## A computational survey of Debye temperature, Young's modulus and longitudinal speed of sound in crystals that contain chlorine

The Debye temperature, Young's modulus and longitudinal speed of sound of 10 crystals that contain chlorine were determined by PBE calculations in VASP 6.6.1 and are presented below.

```
crystal	elastic Debye temperature (K)	Young's modulus (GPa)	longitudinal speed of sound (km/s)
Na6BrCl5 (Cmmm)	282.1	34.7	4.3
ZnGeCl6 (R-3)	245.6	36.0	3.8
KCdCl3 (cubic perovskite)	223.3	33.0	4.0
RbKSr2Cl6 (Cmmm)	196.2	23.7	3.6
K5PS4Cl2 (Amm2)	195.1	16.5	3.4
CsRbInAgCl6 (F-43m)	167.6	23.6	3.2
NaAgCl2 (R-3m)	165.8	20.0	3.3
KPbCl3 (cubic perovskite)	160.8	21.8	3.2
Na3LiBrCl3 (R3m)	160.0	11.1	3.5
CsRbCl2 (R-3m)	146.6	17.4	2.8
```

Among the crystals considered, ZnGeCl6 has the highest Young's modulus (36.0 GPa), while Na3LiBrCl3 has the lowest (11.1 GPa). With some exceptions, the crystals with a higher Young's modulus also show a higher Debye temperature. One departure from the trend concerns KPbCl3 and K5PS4Cl2: the Young's modulus of KPbCl3 is higher (21.8 GPa versus 16.5 GPa), yet its Debye temperature (160.8 K) is lower than that of K5PS4Cl2 (195.1 K).